### Results for crystals of three elements: volumes per atom

This table holds calculated volumes per atom for 12 crystals of three elements, obtained with PBE+D3 in CP2K. The mean atomic mass was derived from the formula rather than computed.

```
crystal   structure  volume per atom (Å³)  mean atomic mass (u)
Ag2IBr         Imm2                  26.4                105.64
GeSnO4           C2                  18.6                 42.56
Zn2TeSe       P-4m2                  25.8                 84.33
HgPbSe2         R3m                  32.3                141.43
GeSn2Pb3       Imm2                  37.5                155.27
BaLiBi        P-62m                  34.0                117.75
InCuTe2       I-42d                  30.5                108.39
NaNO3          R-3c                  12.6                 17.00
CdHgO2         P3m1                  17.7                 86.25
GePbF8         C2/m                  13.8                 43.18
Sn3SeS5        P3m1                  23.9                 66.16
Cd2TeS         P3m1                  30.2                 96.12
```

At the top of the range in volume per atom stood GeSn2Pb3 with 37.5 Å³, and at the bottom NaNO3 with 12.6 Å³. Crystals with a larger volume per atom mostly had a higher mean atomic mass as well. One exception was Sn3SeS5: its volume per atom was larger than that of CdHgO2 (23.9 Å³ against 17.7 Å³), yet its mean atomic mass was lower (66.16 u against 86.25 u). Taken as a group, the 3 crystals that contain oxygen averaged 16.3 Å³ in volume per atom, the remaining ones 28.3 Å³.